Table of mean nearest-neighbour distance and minimum direct gap for films with (11-20) faces that contain phosphorus

The mean nearest-neighbour distance and minimum direct gap given here for 13 films with (11-20) faces that contain phosphorus came from LDA calculations run in VASP.

| crystal | crystal structure | film | mean nearest-neighbour distance (Å) | minimum direct gap (eV) |
|---|---|---|---|---|
| AlGa4P5(11-20) | R3m | 5.7 Å | 2.32 | 0.45 |
| InBP2(11-20) | R3m | 5.4 Å | 2.06 | 0.45 |
| GaBP2(11-20) | R3m | 5.2 Å | 1.99 | 0.82 |
| In3AsP2(11-20) | P3m1 | 8.3 Å | 2.52 | 1.09 |
| NaSnP(11-20) | P6_3mc | 5.8 Å | 2.60 | 1.09 |
| Ga4SbAsP2(11-20) | – | 8 Å, As at the surface | 2.39 | 1.12 |
| Al2AsP(11-20) | R3m | 9.9 Å | 2.36 | 1.21 |
| Al2Ga2In2As5P(11-20) | – | 8 Å, P at the surface | 2.43 | 1.29 |
| AlGa2P3(11-20) | P3m1 | 7.7 Å | 2.32 | 1.44 |
| Ga3SbAsP(11-20) | P3m1 | 4.0 Å | 2.37 | 1.57 |
| GaAlP2(11-20) | P3m1 | 11.5 Å | 2.32 | 1.65 |
| GaP(11-20) | wurtzite | 7.6 Å | 2.30 | 1.77 |
| GaInAsP(11-20) | R3m | 4.0 Å | 2.36 | 1.82 |

The minimum direct gap and the mean nearest-neighbour distance showed no clear relation in this table. Of all entries, NaSnP(11-20) had the largest mean nearest-neighbour distance, at 2.60 Å, and GaBP2(11-20) the smallest, at 1.99 Å.